For 16 films with (100) faces, the electron affinity and surface energy were calculated with PBEsol, using VASP. The results are collected in the following table.

```
crystal         crystal structure    film  electron affinity (eV)  surface energy (J/m²)
TiAg4S4(100)                I-42m  11.8 Å                     4.8                  0.538
Rb4PCl(100)                Pmn2_1   8.0 Å                     1.9                  0.213
CoF2(100)                  rutile   4.6 Å                     5.5                  0.641
NaInTeSe(100)                C2/m  12.0 Å                     4.1                  0.166
GeSnO4(100)                  Cmmm   9.7 Å                     7.1                  1.244
BaTe3(100)                P-42_1m  15.8 Å                     4.1                  0.285
Au4IN(100)                  I-4m2   3.6 Å                     4.4                  0.607
Mg3H2Cl4(100)              I4/mmm   7.3 Å                     3.0                  0.139
In3SbP2(100)                I-4m2   4.3 Å                     3.7                  0.462
BiVO4(100)               I4_1/amd  11.0 Å                     5.0                  0.349
Ga5Sb4As(100)                 I-4   9.5 Å                     4.1                  0.716
Al2In3P5(100)               I-4m2   6.1 Å                     4.9                  0.844
Cd3Hg2Se5(100)              I-4m2   4.3 Å                     4.1                  0.232
RuWO4(100)                P-42_1m   4.8 Å                     5.0                  1.516
Al2GaInN4(100)                I-4   9.1 Å                     4.3                  2.621
AlGa2P3(100)                I-4m2   5.8 Å                     5.2                  0.974
```

In most cases, a crystal with a larger electron affinity than another also had a higher surface energy. An exception was found in CoF2(100) and Al2GaInN4(100). Although the electron affinity was larger for CoF2(100) (5.5 eV) than for Al2GaInN4(100) (4.3 eV), the surface energy of CoF2(100) was lower: 0.641 J/m² against 2.621 J/m². BiVO4(100) and Ga5Sb4As(100) also ran against the tendency. BiVO4(100) had the larger electron affinity, 5.0 eV against 4.1 eV, but its surface energy was lower, 0.349 J/m² compared with 0.716 J/m². Among the crystals of the table, GeSnO4(100) had the largest electron affinity, at 7.1 eV, and Rb4PCl(100) the smallest, at 1.9 eV. Splitting the table into the 3 crystals that contain oxygen and the rest gave mean values of the electron affinity of 5.7 eV and 4.2 eV, respectively.